Calculations with PBE in the unnamed code were carried out for 15 crystals of three elements. The table gives the resulting density and volume per atom. Unlike the other columns, the mean atomic mass is derived from the formula alone and was not calculated.

| crystal | structure | mean atomic mass (u) | density (g/cm³) | volume per atom (Å³) |
|---|---|---|---|---|
| Y2GeS | I4/mmm | 70.6 | 3.3 | 35.7 |
| CsBe2Se4 | P6/mmm | 66.7 | 3.4 | 32.6 |
| K3Zr2S | P6/mmm | 55.3 | 2.9 | 31.6 |
| Ga3SbN2 | P6/mmm | 59.8 | 3.6 | 27.7 |
| Sc2SiF2 | P4/mmm | 31.2 | 2.2 | 23.9 |
| NaZnCl3 | cubic perovskite | 38.9 | 2.7 | 23.7 |
| BaBi2O3 | P6/mmm | 100.5 | 8.6 | 19.4 |
| MgTl2O2 | P-3m1 | 93.0 | 8.1 | 19.0 |
| TiAl2C2 | P6/mmm | 25.2 | 2.2 | 18.6 |
| Ga2GeO3 | P4/mmm | 43.3 | 4.0 | 18.0 |
| Ta2Si2Ge | P-6m2 | 98.1 | 9.2 | 17.7 |
| CaHf7O15 | P1 | 66.5 | 8.8 | 12.5 |
| Al3WB2 | Amm2 | 47.7 | 6.7 | 11.8 |
| AlWB | Cmcm | 73.9 | 10.5 | 11.7 |
| Ni3AgC | Pm-3m | 59.2 | 8.7 | 11.3 |

There is a general tendency for the volume per atom to be smaller in crystals with a higher density. The tendency does not hold for Ga3SbN2 and TiAl2C2: with 3.6 g/cm³ the density of Ga3SbN2 is higher than the 2.2 g/cm³ of TiAl2C2, while the volume per atom of Ga3SbN2, 27.7 Å³, is larger than that of TiAl2C2, 18.6 Å³. Although Ga3SbN2 has the larger volume per atom, it is the denser of the two because its atoms are heavier on average, at 59.8 u against 25.2 u for TiAl2C2. The 3 crystals that contain aluminium have a mean volume per atom of 14.0 Å³, compared with 22.8 Å³ for the remaining ones.

It is known that PBE generally overestimates volumes by a small amount, which leads to slightly underestimated densities.